For 9 crystals that contain copper, the transverse speed of sound, mean nearest-neighbour distance and Grüneisen parameter were calculated with PBEsol in Quantum ESPRESSO 7.5, and the results are collected in the following table.

<table>
<tr><th>crystal</th><th>transverse speed of sound (km/s)</th><th>mean nearest-neighbour distance (Å)</th><th>Grüneisen parameter at 300 K</th></tr>
<tr><td>Al2Cu (antifluorite)</td><td>3.79</td><td>2.4760</td><td>1.5</td></tr>
<tr><td>AlCuRh2 (P4/mmm)</td><td>3.04</td><td>2.5531</td><td>2.0</td></tr>
<tr><td>Cu2Pt (Immm)</td><td>2.11</td><td>2.5836</td><td>2.2</td></tr>
<tr><td>BaCu2Se2 (I4/mmm)</td><td>1.93</td><td>2.6479</td><td>2.4</td></tr>
<tr><td>AlGa2Cu3O6 (C2/m)</td><td>3.40</td><td>1.8757</td><td>1.1</td></tr>
<tr><td>AlCuPt2 (P4/mmm)</td><td>2.54</td><td>2.6338</td><td>2.3</td></tr>
<tr><td>ScGaCu2 (Heusler)</td><td>2.52</td><td>2.6359</td><td>2.1</td></tr>
<tr><td>AlCuIr2 (P4/mmm)</td><td>2.66</td><td>2.5663</td><td>2.1</td></tr>
<tr><td>SrCu2Si2 (I4/mmm)</td><td>3.40</td><td>2.5591</td><td>1.6</td></tr>
</table>

The Grüneisen parameter tends to be larger where the mean nearest-neighbour distance is larger. The tendency does not hold for ScGaCu2 and Cu2Pt. Here ScGaCu2 has the larger mean nearest-neighbour distance (2.6359 Å, against 2.5836 Å for Cu2Pt), but its Grüneisen parameter, 2.1, is smaller than the 2.2 found for Cu2Pt. Although Cu2Pt and SrCu2Si2 hardly differ in the mean nearest-neighbour distance, at 2.5836 Å and 2.5591 Å, a clear difference is seen in the Grüneisen parameter, at 2.2 and 1.6.